**Results for films that contain indium: band gap, mean nearest-neighbour distance and electron affinity**

The table lists the band gap, mean nearest-neighbour distance and electron affinity of 12 films that contain indium, which we calculate with PBEsol in VASP.

| crystal | crystal structure | film | band gap (eV) | mean nearest-neighbour distance (Å) | electron affinity (eV) |
|---|---|---|---|---|---|
| Sc3In2N5(010) | Immm | 6.8 Å | 1.206 | 2.223 | 2.8 |
| Sc2Al2InN5(100) | C2/m | 13.2 Å | 0.393 | 2.036 | 3.6 |
| Ga4InAs2P3(010) | Cm | 4.0 Å | 1.648 | 2.337 | 3.7 |
| In5Sb3As2(11-20) | R3m | 4.5 Å | 1.186 | 2.690 | 3.7 |
| AlIn4Sb5(11-20) | R3m | 4.6 Å | 1.107 | 2.739 | 3.8 |
| Ga3In2As3P2(010) | Imm2 | 8.1 Å | 0.790 | 2.439 | 4.1 |
| CuInS2(110) | I-42d | 9.7 Å | 0.665 | 2.292 | 4.5 |
| GaInP2(11-20) | P3m1 | 6.0 Å | 1.030 | 2.380 | 4.5 |
| Al2GaInP4(11-20) | P3m1 | 5.9 Å | 1.110 | 2.356 | 4.6 |
| InBSbP(11-20) | P3m1 | 5.8 Å | 0.195 | 2.143 | 4.7 |
| Ga4InSbAs4(11-20) | R3m | 6.2 Å | 0.150 | 2.485 | 4.8 |
| Al2InAs3(11-20) | P3m1 | 6.2 Å | 0.331 | 2.476 | 4.9 |

Sc3In2N5(010) gives the smallest electron affinity we find in this table, 2.8 eV, while Al2InAs3(11-20) gives the largest electron affinity, 4.9 eV. The band gap tends to fall as the electron affinity rises: where the electron affinity is larger, the band gap is mostly smaller. Al2GaInP4(11-20) and Sc2Al2InN5(100) go against this tendency. The electron affinity of Al2GaInP4(11-20) is larger (4.6 eV against 3.6 eV), yet its band gap is larger (1.110 eV against 0.393 eV).